Table of Young's modulus, mean nearest-neighbour distance and elastic constant C12 for crystals that contain lead

Using SevenNet 0.13.0 with SevenNet-l3i5, I obtained Young's modulus, mean nearest-neighbour distance and elastic constant C12 for 10 crystals that contain lead. These are listed in the table.

```
crystal      structure  Young's modulus (GPa)  mean nearest-neighbour distance (Å)  C12 (GPa)
TaAlPb2O6       P4/mmm                 240.74                                2.111        104
ZrSnPb2O6       P4/mmm                 190.58                                2.245        119
Fe3SnPb           R-3m                  85.83                                2.635         82
Ba2HfPbO6         I4/m                  83.12                                2.253         78
Mn2Cu2PbAs        P4mm                  72.26                                2.640         47
GdAgPb        P6_3/mmc                  59.91                                3.019         56
Ti2SnPb3O9        P4mm                  53.85                                2.040         85
Pb2TeS          P4/mmm                  50.94                                3.149         42
Ge3Pb             P3m1                  37.52                                2.579         38
CaPb3       Cu3Au type                  20.20                                3.520         32
```

As a rule, the elastic constant C12 is higher where the Young's modulus is higher, though not in every case. Ba2HfPbO6 and Ti2SnPb3O9 are an exception. Ba2HfPbO6 has the higher Young's modulus (83.12 GPa against 53.85 GPa). Yet its elastic constant C12 is lower, at 78 GPa against 85 GPa. The highest elastic constant C12 in the table belongs to ZrSnPb2O6 (119 GPa), the lowest to CaPb3 (32 GPa).